# Band gap, effective electron mass and formation energy for a set of crystals that contain scandium

We calculated the band gap, effective electron mass and formation energy of 15 crystals that contain scandium with r2SCAN in VASP 6.6.1 and give the results in the table. Unlike the other columns, the mean atomic mass comes from the formula, not from the calculations.

| crystal | structure | mean atomic mass (u) | band gap (eV) | electron mass (mₑ) | formation energy (eV/atom) |
|---|---|---|---|---|---|
| LaLuSc2O6 | P-3m1 | 50 | 3.5 | 0.9 | −3.79 |
| YSc2AlO6 | R3 | 30 | 5.1 | 3.8 | −3.71 |
| YScAl2O6 | Imm2 | 28 | 4.3 | 1.4 | −3.60 |
| BaSc2TiO6 | R32 | 37 | 2.4 | 1.1 | −3.35 |
| CaSc2HfO6 | P4/mmm | 40 | 2.0 | 0.7 | −3.07 |
| ScGaO3 | R32 | 33 | 4.5 | 0.5 | −2.93 |
| ScGa3O6 | R32 | 35 | 3.9 | 0.3 | −2.50 |
| ScAlGa2In4O12 | P1 | 43 | 2.3 | 0.3 | −2.27 |
| ScGaCu2O4 | Imm2 | 38 | 1.7 | 0.6 | −2.04 |
| Sc2In2N3F3 | C2 | 42 | 2.1 | 0.4 | −2.00 |
| Y2ScInN4 | Cccm | 49 | 1.2 | 0.3 | −1.51 |
| Sc2AlIn2N5 | C2/m | 42 | 2.0 | 0.5 | −1.06 |
| YScIn2N4 | Pm | 52 | 1.6 | 0.3 | −1.01 |
| YScIn2N4 | Cm | 52 | 1.6 | 0.2 | −1.01 |
| ScGaBN3 | P-3m1 | 28 | 0.9 | 0.9 | −0.37 |

Crystals with a larger band gap mostly have a lower formation energy, though not in every case. This does not hold for ScGaO3 against LaLuSc2O6. With 4.5 eV its band gap is larger than the 3.5 eV of LaLuSc2O6, but its formation energy is higher: −2.93 eV/atom compared with −3.79 eV/atom.